For 10 crystals of space group R3m, the effective electron mass and band gap were calculated with PBEsol using VASP. The results are given in the table.

```
crystal     electron mass (mₑ)  band gap (eV)
Pb4Te2SeS                0.660            0.7
NaAsNF                   0.586            1.5
LiInS2                   0.382            1.7
Na2Li2SO                 0.375            2.3
Al2GaB2P5                0.368            0.6
Sn4Se3S5                 0.334            0.5
SrPbNF                   0.261            1.5
Ga2CdO4                  0.206            1.5
Zn2Cd5S7                 0.126            1.1
Zn4CdSe3S2               0.109            1.2
```

Among the listed crystals, the effective electron mass is largest for Pb4Te2SeS (0.660 mₑ) and smallest for Zn4CdSe3S2 (0.109 mₑ). The data give no indication of a systematic dependence of the effective electron mass on the band gap. Grouping the table by whether the crystals contain cadmium gives a mean effective electron mass of 0.147 mₑ for those 3 crystals and 0.424 mₑ for the others.